# Table of electron mean free path at 300 K, basal-plane product of resistivity and mean free path and basal-plane Drude plasma energy for crystals of two elements

Using r2SCAN as implemented in the unnamed plane-wave code, the electron mean free path at 300 K, basal-plane product of resistivity and mean free path and basal-plane Drude plasma energy were computed for 18 crystals of two elements. The table summarizes these values.

```
crystal  structure  electron mean free path at 300 K (nm)  basal-plane product of resistivity and mean free path (×10⁻¹⁶ Ω m²)  basal-plane Drude plasma energy (eV)
Ta2P3        P-6m2                                    2.0                                                                16.42                                 3.409
ScHf5        P-62m                                    5.2                                                                18.26                                 3.532
TaP      NiAs type                                    6.6                                                                18.08                                 3.540
VNi3        I4/mmm                                    9.8                                                                12.49                                 3.898
Ta2Si    CdI2 type                                    8.9                                                                16.06                                 4.449
CuPt3       I4/mmm                                    5.0                                                                 6.96                                 5.271
TiGa        P4/mmm                                    7.2                                                                 8.99                                 5.312
SrZn5       P6/mmm                                    9.0                                                                13.36                                 5.644
ScB2        P6/mmm                                   13.5                                                                 9.93                                 5.715
Ta3Pd2      I4/mmm                                    5.8                                                                 7.88                                 5.728
AlRh     NiAs type                                    9.1                                                                 8.93                                 6.021
CuRh2       I4/mmm                                    4.4                                                                 5.23                                 6.250
Au3Pt       I4/mmm                                   42.7                                                                11.78                                 6.667
Cu3Pd       I4/mmm                                   41.5                                                                 9.22                                 7.032
Pt3Ir       P4/mmm                                    4.4                                                                 4.30                                 7.605
MoB2      I4_1/amd                                    2.1                                                                 5.46                                 7.966
PdRu        P4/nmm                                    7.1                                                                 4.19                                 8.087
Cu2Ag       I4/mmm                                   31.9                                                                 7.53                                 8.765
```

In this set, Au3Pt stands at the top in electron mean free path at 300 K, with 42.7 nm, and Ta2P3 at the bottom, with 2.0 nm. In this table, the electron mean free path at 300 K and the basal-plane Drude plasma energy show no clear relation to each other. The crystals TiGa and PdRu have nearly the same electron mean free path at 300 K (7.2 nm and 7.1 nm), but clearly different values of basal-plane Drude plasma energy (5.312 eV and 8.087 eV). Averaged over the 4 crystals that contain copper, the electron mean free path at 300 K is 20.7 nm. For the remaining crystals the mean is 9.5 nm.